### Results for crystals of space group P-6m2: maximum atomic spin moment and mean nearest-neighbour distance

Here we turn to 15 crystals of space group P-6m2. Their maximum atomic spin moment and mean nearest-neighbour distance, as listed in the table, come from calculations with rev-vdW-DF2 performed in VASP.

\begin{tabular}{lrr}
\hline
crystal & max. spin moment of an atom (μB) & mean nearest-neighbour distance (Å) \\
\hline
CrSbI & 3.696 & 2.78 \\
VCrN2Cl2 & 3.536 & 2.06 \\
VFeBr2N2 & 3.304 & 2.10 \\
Mn2CoNiGe2 & 2.608 & 2.41 \\
MoPI & 1.516 & 2.62 \\
VMoP2I2 & 1.486 & 2.55 \\
TaFeS4 & 1.465 & 2.38 \\
VReTe2S2 & 0.756 & 2.55 \\
VSbS4 & 0.737 & 2.52 \\
V2WMoS8 & 0.649 & 2.38 \\
VWMo2S8 & 0.646 & 2.40 \\
VPtTe2Se2 & 0.577 & 2.63 \\
VMoP2F2 & 0.450 & 2.35 \\
TaReSe2S2 & 0.359 & 2.50 \\
TiMoTe2S2 & 0.172 & 2.61 \\
\hline
\end{tabular}

The mean nearest-neighbour distance gives little indication of the maximum atomic spin moment here.